This table covers 10 crystals of space group P-6m2 that contain selenium. Its columns give the mean nearest-neighbour distance and density. The numbers come from PET-MAD-S 1.6+D3(BJ) calculations run in UPET 0.3.1. The column with the mean atomic mass needs no calculation. You can get it from the formula alone.

```
crystal   mean nearest-neighbour distance (Å)  mean atomic mass (u)  density (g/cm³)
InSe                                   2.6430                    97              5.5
GaInTeSe                               2.5959                    98              5.5
Al2TeSe                                2.5445                    65              3.9
WMo3Se8                                2.5256                    92              7.4
Ga4Te3Se                               2.5225                    93              5.3
MgZnSe2                                2.5096                    62              4.5
Mo2Se3S                                2.4861                    77              6.4
GaSe                                   2.4478                    74              5.1
AlSe                                   2.4456                    53              3.5
Al2SeS                                 2.3777                    41              2.9
```

- Which crystal has the largest mean nearest-neighbour distance? The answer is InSe, with 2.6430 Å. The smallest mean nearest-neighbour distance is found for Al2SeS, with 2.3777 Å.
- A pattern appears when we sort by mean nearest-neighbour distance. As the mean nearest-neighbour distance becomes larger, the mean atomic mass mostly becomes higher. Some crystals may break the pattern.
- Here is one exception. The mean nearest-neighbour distance of Al2TeSe is 2.5445 Å, and that of Ga4Te3Se is 2.5225 Å. So Al2TeSe has the larger mean nearest-neighbour distance. But the mean atomic mass of Al2TeSe is lower: 65 u, compared with 93 u for Ga4Te3Se.
- Consider AlSe 2.4456 Å, GaSe 2.4478 Å, InSe 2.6430 Å. From one crystal to the next, one element is replaced by the next heavier one in its group. Each time, the mean nearest-neighbour distance increases.